Using SevenNet at the SevenNet-0 level, we obtained the substitution energy, distance to the site's neighbours and change in volume per atom of 10 point defects in crystals that contain germanium, as listed below.

```
crystal     crystal structure                                                               defect  substitution energy (eV)  mean distance to neighbours (Å)  change in volume (%)
Mg2SiGeO6                  R3                                           In-doped, cell of 40 atoms                     5.204                           2.1408                  4.71
Ge                   P6_3/mmc                                           In-doped, cell of 32 atoms                     0.404                           2.6203                  1.67
In2SiGeO7                  Cm                                            H-doped, cell of 33 atoms                     3.555                           1.9123                  1.37
Hf4Co7Ge6               Im-3m                                           Zn-doped, cell of 34 atoms                     0.382                           2.5470                  1.21
Si3Ge2SnC2               P3m1                                           Al-doped, cell of 32 atoms                    −0.753                           2.2845                  1.05
WGe2                     Immm  Ti-doped, +0.8% biaxial strain in the (100) plane, cell of 27 atoms                    −1.130                           2.7748                  0.30
VGe3                    Pm-3n                                           Si-doped, cell of 32 atoms                    −0.132                           2.8960                 −1.05
SiGe              zinc blende                                            O-doped, cell of 32 atoms                    −0.837                           2.3900                 −2.21
Si9Ge                    Imm2                                            B-doped, cell of 30 atoms                     0.498                           2.1389                 −2.26
Si2Ge                      Pm                                            B-doped, cell of 24 atoms                     0.908                           2.1570                 −2.96
```

Of all entries, Si-doped VGe3 has the largest distance to the site's neighbours (2.8960 Å) and H-doped In2SiGeO7 the smallest (1.9123 Å). A larger distance to the site's neighbours mostly goes together with a lower substitution energy.

One departure from this trend involves In-doped Ge and Al-doped Si3Ge2SnC2: although the distance to the site's neighbours of In-doped Ge is larger (2.6203 Å versus 2.2845 Å), its substitution energy, 0.404 eV, is higher than that of Al-doped Si3Ge2SnC2, −0.753 eV. A mean distance to the site's neighbours of 2.1706 Å is found for the 6 crystals that contain silicon, and one of 2.7095 Å for all others.

Here, the defects carry no charge, and the energies refer to exchange of atoms with the pure elements.